A table of maximum shift of a host atom, outward shift of the neighbours and defect formation energy for point defects in crystals that contain sulfur

We used the unnamed code with r2SCAN+D3(BJ)-ATM to calculate the maximum shift of a host atom, outward shift of the neighbours and defect formation energy of 7 point defects in crystals that contain sulfur. The table shows what came out.

```
crystal      crystal structure                                              defect  max. shift of a host atom (Å)  mean outward shift of neighbours (Å)  defect formation energy (eV)
Hf5Se9S                   P3m1          Se vacancy (site 3 of 9), cell of 44 atoms                           0.35                                   0.3                         4.107
MgCdSeS                   P3m1                  Se-on-S antisite, cell of 36 atoms                           0.10                                   0.1                         0.357
Be4CdSe2S3                 R3m    Be-on-S antisite (site 1 of 3), cell of 40 atoms                           0.12                                   0.0                         7.349
ZrSnSe2S2                 P3m1  Sn-on-Se antisite (next to 3 Sn), cell of 24 atoms                           0.12                                   0.0                         1.998
NbMoSe2S2                 P3m1                 Nb-on-Mo antisite, cell of 24 atoms                           0.06                                   0.0                        -0.812
GaInSeS                   P3m1   Se-on-S antisite (next to 3 In), cell of 32 atoms                           0.03                                   0.0                         0.268
Zn5Cd2Se2S5                R3m          Zn vacancy (site 1 of 5), cell of 41 atoms                           0.26                                   0.0                         4.502
```

Most of the time, the crystals whose defect formation energy is higher are also the ones whose maximum shift of a host atom is larger. This does not hold for the Be-on-S antisite in Be4CdSe2S3 and the Se vacancy in Hf5Se9S, though: the defect formation energy of the Be-on-S antisite in Be4CdSe2S3 is higher (7.349 eV compared with 4.107 eV), yet its maximum shift of a host atom is smaller than that of the Se vacancy in Hf5Se9S (0.12 Å compared with 0.35 Å). Of all the crystals in the table, the Be-on-S antisite in Be4CdSe2S3 has the highest defect formation energy (7.349 eV) and the Nb-on-Mo antisite in NbMoSe2S2 the lowest (-0.812 eV).

Every defect is neutral, and the energies count atoms as coming from or going to the pure elements.